# Band gaps of crystals of space group Pmma

For 6 crystals of space group Pmma, band gaps were calculated with LDA in PySCF and are tabulated below. Structures were relaxed beforehand with PBE+D3(BJ). Mean atomic masses are taken from the formulas rather than computed.

```
crystal,band gap (eV),mean atomic mass (u)
TiMoSe4,0.00,76.62
HfWS4,0.00,81.76
WSnS4,0.00,71.80
MoTeSe,0.59,100.84
WMoS4,0.72,68.01
WMoSe4,0.73,99.28
```

WMoS4 and WMoSe4 have nearly the same band gap (0.72 eV and 0.73 eV) but clearly different mean atomic masses (68.01 u and 99.28 u). Across the table, the band gap gives little indication of the mean atomic mass.